# Table of maximum gap near the Fermi level and maximum atomic spin moment for point defects in crystals that contain aluminium

The table lists the maximum gap near the Fermi level and maximum atomic spin moment of 12 point defects in crystals that contain aluminium, as calculated with PBEsol in VASP. Prior to these calculations, the structures were relaxed with PBE.

```
crystal   crystal structure                                      defect  max. gap near the Fermi level (eV)  max. spin moment of an atom (μB)
RbAlSiO4               P6_3                Rb vacancy, cell of 41 atoms                                 4.5                              0.06
LaYAl2O6                R32                Al vacancy, cell of 39 atoms                                 4.4                              0.38
AlCl3                     –                             12.5% Ge, sheet                                 3.5                              0.26
CaAlF5                 C2/c                  Ge-doped, cell of 28 atoms                                 3.3                              0.39
La2YAlO6                R-3                                     8.33% N                                 3.1                              0.49
ScAlN2               Pmn2_1                Sc vacancy, cell of 31 atoms                                 2.0                              0.48
AlIn3O6                  R3  In vacancy (site 3 of 3), cell of 39 atoms                                 1.5                              0.36
Al2O3                   R3m           Al interstitial, cell of 36 atoms                                 1.5                              0.04
Al3As2P                Imm2                As vacancy, cell of 29 atoms                                 0.8                              0.05
InAlN2               Pmc2_1                In vacancy, cell of 31 atoms                                 0.7                              0.43
AlInP2                  R3m                  Pb-doped, cell of 28 atoms                                 0.7                              0.11
Al4SbP3                 R3m  Al vacancy (site 4 of 4), cell of 31 atoms                                 0.3                              0.22
```

The maximum gap near the Fermi level and the maximum atomic spin moment vary largely independently of each other in the table. The 3 crystals that contain phosphorus have a mean maximum gap near the Fermi level of 0.6 eV, against 2.7 eV for the remaining ones.